**Band gap, electron affinity and ionisation energy of films that contain aluminium**

The following table gives the band gap, electron affinity and ionisation energy of 10 films that contain aluminium, as calculated with LDA in CP2K. The crystal structures had been relaxed beforehand with PBE.

| crystal | crystal structure | film | band gap (eV) | electron affinity (eV) | ionisation energy (eV) |
|---|---|---|---|---|---|
| LaAlO3(100) | I4/mcm | 10.8 Å | 3.490 | 3.0 | 6.489 |
| AlN(11-20) | P6_3/mmc | 6.6 Å | 2.096 | 3.0 | 5.127 |
| CaAl2SiPb(11-20) | P3m1 | 4.3 Å | 0.765 | 3.7 | 4.481 |
| Al5AsP4(11-20) | R3m | 3.9 Å | 2.188 | 3.9 | 6.121 |
| Al2In3As2P3(11-20) | R3m | 8.3 Å | 1.292 | 4.1 | 5.423 |
| Al4GaAs5(11-20) | R3m | 8.1 Å | 1.132 | 4.2 | 5.350 |
| Al4GaSb2As3(11-20) | R3m | 8.4 Å | 0.904 | 4.2 | 5.136 |
| Al2GaIn2Sb5(100) | Imm2 | 6.8 Å | 0.267 | 4.7 | 4.956 |
| AlGa5As6(010) | Cm | 6.1 Å | 0.340 | 4.9 | 5.217 |
| Al4GaAsP4(010) | Cm | 5.9 Å | 0.356 | 5.3 | 5.607 |

Crystals with a larger electron affinity generally had a smaller band gap. A comparison of Al2In3As2P3(11-20) and CaAl2SiPb(11-20) gave a contrary result: Al2In3As2P3(11-20) had a larger electron affinity (4.1 eV, against 3.7 eV for CaAl2SiPb(11-20)), but its band gap was larger (1.292 eV, against 0.765 eV). The tendency was also broken by Al4GaAsP4(010), whose electron affinity of 5.3 eV was larger than the 4.7 eV of Al2GaIn2Sb5(100), even though its band gap was larger, at 0.356 eV compared with 0.267 eV for Al2GaIn2Sb5(100). Averaged over the 5 crystals that contain gallium, the electron affinity was 4.7 eV, compared with 3.5 eV for the remaining crystals.